Calculated mean nearest-neighbour distance and band gap for single layers that contain oxygen

For 14 single layers that contain oxygen, the table gives the mean nearest-neighbour distance and band gap as calculated in the unnamed code at the r2SCAN level.

| crystal | mean nearest-neighbour distance (Å) | band gap (eV) |
|---|---|---|
| MgGe3Sn2O6 | 2.0458 | 3.00 |
| Cr2BrClO2 | 2.1177 | 1.53 |
| Ta2NiO5 | 1.9136 | 0.61 |
| CrBrO | 2.1426 | 1.41 |
| NbO2 | 2.0712 | 0.00 |
| CrClO | 2.0938 | 1.64 |
| Bi2Se2O | 2.5819 | 1.14 |
| MgGeSn2O4 | 2.0168 | 2.83 |
| CrIO | 2.2180 | 0.90 |
| WO2 | 2.0353 | 1.51 |
| Mo4S3O5 | 2.1082 | 1.09 |
| BiSb3Br4O4 | 2.5239 | 2.07 |
| TiClO | 2.1362 | 0.00 |
| VClO | 2.1000 | 0.24 |

The mean nearest-neighbour distance ranges from 1.9136 Å for Ta2NiO5 to 2.5819 Å for Bi2Se2O. Sorting the rows by band gap leaves the mean nearest-neighbour distance without any recognisable pattern.